The table lists surface energy and mean nearest-neighbour distance for 14 films with (110) faces. All values were calculated with PET-OMat-S in UPET.

| crystal | crystal structure | film | surface energy (J/m²) | mean nearest-neighbour distance (Å) |
|---|---|---|---|---|
| LiAgF2(110) | I-42d | 5.5 Å | 0.31 | 1.8984 |
| LaC2(110) | I4/mmm | 11.2 Å | 0.50 | 1.7452 |
| Al4In(110) | I4/mmm | 8.5 Å | 0.60 | 2.8911 |
| FeNiP4(110) | P2/m | 5.0 Å | 0.71 | 2.2169 |
| LuAu(110) | CsCl type | 14.8 Å | 0.95 | 2.9521 |
| HfTiN2(110) | P4/mmm | 6.6 Å | 1.09 | 2.1545 |
| YNbPd(110) | I4mm | 9.1 Å | 1.12 | 2.6975 |
| NiSi2(110) | fluorite | 9.6 Å | 1.13 | 2.3184 |
| TiRuTe(110) | half-Heusler | 8.6 Å | 1.22 | 2.5213 |
| AlCoCu(110) | I4mm | 10.0 Å | 1.75 | 2.4306 |
| Al5CoRu4(110) | P4/mmm | 4.2 Å | 2.19 | 2.5229 |
| Ta2NbRu3(110) | P4/mmm | 4.3 Å | 2.25 | 2.5673 |
| WMoSi4(110) | Cmme | 5.9 Å | 2.40 | 2.4449 |
| CaB6(110) | Pm-3m | 14.7 Å | 2.79 | 1.8611 |

The mean nearest-neighbour distance is largest for LuAu(110) (2.9521 Å) and smallest for LaC2(110) (1.7452 Å). No clear link between the surface energy and the mean nearest-neighbour distance appears here.